## Crystals of space group Pnma compared by volume per atom, density and minimum direct gap

These 14 crystals of space group Pnma are listed with their volume per atom, density and minimum direct gap, which we calculated with r2SCAN+rVV10 in the unnamed code. The mean atomic mass column comes from the formula alone, not from the calculations.

| crystal | volume per atom (Å³) | density (g/cm³) | mean atomic mass (u) | minimum direct gap (eV) |
|---|---|---|---|---|
| CuSbS2 | 20.541 | 5.0 | 62.4 | 1.042 |
| ZnGeO3 | 9.192 | 6.7 | 37.2 | 2.823 |
| HfO2 | 9.817 | 11.9 | 70.2 | 3.925 |
| NaMgF3 | 10.975 | 3.2 | 20.9 | 8.067 |
| CS2 | 25.468 | 1.7 | 25.4 | 3.229 |
| GeTe | 26.959 | 6.2 | 100.1 | 0.395 |
| MoO3 | 12.360 | 4.8 | 36.0 | 3.194 |
| SnO | 19.296 | 5.8 | 67.4 | 2.382 |
| GeSe | 23.774 | 5.3 | 75.8 | 1.021 |
| CO2 | 13.525 | 1.8 | 14.7 | 7.344 |
| SnSe | 27.300 | 6.0 | 98.8 | 1.154 |
| GeS | 21.173 | 4.1 | 52.3 | 1.270 |
| Sr3SiO | 25.341 | 4.0 | 61.4 | 0.504 |
| Sc2Se3 | 20.976 | 5.2 | 65.4 | 0.436 |

Crystals with a higher density tend to have a higher mean atomic mass as well, though not in every case. Compare ZnGeO3 and GeSe. The density of ZnGeO3 is higher (6.7 g/cm³ against 5.3 g/cm³), but its mean atomic mass is lower (37.2 u against 75.8 u). Why is GeSe less dense than ZnGeO3 when its atoms are heavier? Density is mean atomic mass over volume per atom. The volume per atom of GeSe is 23.774 Å³, against 9.192 Å³ for ZnGeO3, and that more than cancels the extra mass.